The table below lists the density and Poisson's ratio of 14 crystals that contain nitrogen, calculated with MACE-MPA-0 in MACE 0.3.16.

```
crystal,density (g/cm³),Poisson's ratio
TaNbN2 (C2),11.483,0.3129
In4PN3 (P-43m),6.136,0.3449
TaNb5N6 (P-62m),9.242,0.3106
YScAlN3 (P2/m),4.836,0.2466
Zr2Hf3TiN6 (Cm),10.174,0.2852
HfNbCN (P3m1),10.658,0.2591
ZrTaCN (P4/mmm),10.514,0.2803
TaNb4N5 (C2/m),9.277,0.3992
ZrTi2N2O (I4mm),5.914,0.3470
La3Ge2N3O4 (Immm),7.077,0.2844
Sc2PN (P4/mmm),3.633,0.2311
NbSiN2 (P3m1),5.463,0.3084
TiVMoN3 (P3m1),6.848,0.3199
GaInB2N4 (Pm),4.980,0.3308
```

In terms of density, TaNbN2 comes out on top with 11.483 g/cm³, and Sc2PN at the bottom with 3.633 g/cm³. In this set of crystals, Poisson's ratio and density do not appear to be related in any clear way. A pair with nearly identical Poisson's ratio is TaNbN2 and NbSiN2, at 0.3129 and 0.3084. Their values of density, 11.483 g/cm³ and 5.463 g/cm³, are quite different. A mean density of 10.129 g/cm³ is obtained for the 4 crystals that contain tantalum, compared with 6.572 g/cm³ for the others.